Here we look at 14 point defects in crystals that contain magnesium. For each one, the table gives the maximum gap near the Fermi level, distance to the site's neighbours and change in volume per atom, calculated with PBE using VASP.

| crystal | crystal structure | defect | max. gap near the Fermi level (eV) | mean distance to neighbours (Å) | change in volume (%) |
|---|---|---|---|---|---|
| MgZnF4 | P-42_1m | Al-doped, cell of 24 atoms | 4.362 | 1.8635 | 1.0 |
| MgCdTeS | P3m1 | Li-doped, +1% biaxial strain in the (0001) plane, cell of 36 atoms | 0.634 | 2.6470 | 0.3 |
| MgCO3 | R-3c | 25% B | 4.518 | 1.3745 | 0.9 |
| Mg2BeCd2Te5 | R3m | 20% As | 0.819 | 2.6869 | -4.8 |
| MgZnO2 | R-3m | Ga-doped, cell of 28 atoms | 2.127 | 2.1178 | 1.8 |
| MgZn2CdO4 | Pm | Li-doped, cell of 32 atoms | 1.085 | 2.0023 | -1.0 |
| Mg2SiGeN4 | Pc | S-doped, cell of 32 atoms | 2.386 | 2.3231 | 4.5 |
| MgSiN2 | Pna2_1 | 12.5% B | 3.770 | 1.6187 | -2.0 |
| MgCdSe2 | P3m1 | Zn-doped, cell of 36 atoms | 1.323 | 2.5043 | -1.3 |
| MgCd2Te2S | Imm2 | 25% Al, +2% biaxial strain in the (100) plane | 0.310 | 2.5027 | -2.3 |
| MgZn3Cd2O6 | R3 | Y-doped, cell of 24 atoms | 0.749 | 2.1769 | 1.0 |
| Mg2B2O5 | P-1 | 10% N | 3.184 | 1.4163 | 1.6 |
| Mg2NbAlO6 | R3 | 12.5% Au | 2.156 | 2.3062 | 2.2 |
| MgZn5S6 | Cm | Ga-doped, cell of 36 atoms | 1.926 | 2.4408 | 1.2 |

- The maximum gap near the Fermi level runs from 0.310 eV for MgCd2Te2S with 25% Al up to 4.518 eV for MgCO3 with 25% B.
- As a general tendency, the maximum gap near the Fermi level is smaller where the distance to the site's neighbours is larger.
- The trend is not followed by S-doped Mg2SiGeN4 and Li-doped MgZn2CdO4. The distance to the site's neighbours of S-doped Mg2SiGeN4 is larger (2.3231 Å, against 2.0023 Å for Li-doped MgZn2CdO4), while the maximum gap near the Fermi level of S-doped Mg2SiGeN4, at 2.386 eV, is larger than the 1.085 eV of Li-doped MgZn2CdO4.
- Here is one more case that breaks the pattern. The distance to the site's neighbours is larger for Mg2BeCd2Te5 with 20% As (2.6869 Å) than for MgCd2Te2S with 25% Al (2.5027 Å), yet the maximum gap near the Fermi level of Mg2BeCd2Te5 with 20% As, 0.819 eV, is larger than the 0.310 eV found for MgCd2Te2S with 25% Al.